**Table of density of states near the Fermi level and volume per atom for crystals that contain nitrogen**

Calculated values of the density of states near the Fermi level and volume per atom follow for 10 crystals that contain nitrogen. The method is r2SCAN, and the program is the unnamed code.

```
crystal   structure  DOS within 0.2 eV of the Fermi level (states/eV per atom)  volume per atom (Å³)
V5CN4          R-3m                                                        0.7                  8.68
Ru2Mo3N5      P-6m2                                                        0.6                 10.25
TiNbN2     I4_1/amd                                                        0.5                 10.14
TiMoN          P3m1                                                        0.4                 12.15
ZrTiN2       P4/mmm                                                        0.4                 10.92
Ti2CN          Pnnm                                                        0.4                  9.86
GaCu3N        Pm-3m                                                        0.4                 12.21
ZrHfNbN3       P3m1                                                        0.3                 11.46
Ta2NbVN4       P3m1                                                        0.3                 12.39
TlCuSnN2      P-4m2                                                        0.2                 18.10
```

The volume per atom tends to fall as the density of states near the Fermi level rises. Ru2Mo3N5 and Ti2CN run against this tendency. Ru2Mo3N5 has the higher density of states near the Fermi level, 0.6 states/eV per atom against 0.4 states/eV per atom, but its volume per atom, 10.25 Å³, is larger than the 9.86 Å³ of Ti2CN. The same deviation also occurs for GaCu3N and ZrHfNbN3. With 0.4 states/eV per atom, GaCu3N has the higher density of states near the Fermi level of the two (ZrHfNbN3: 0.3 states/eV per atom), yet its volume per atom of 12.21 Å³ is larger than the 11.46 Å³ of ZrHfNbN3. In the table, V5CN4 has the highest density of states near the Fermi level, at 0.7 states/eV per atom, and TlCuSnN2 has the lowest density of states near the Fermi level, at 0.2 states/eV per atom.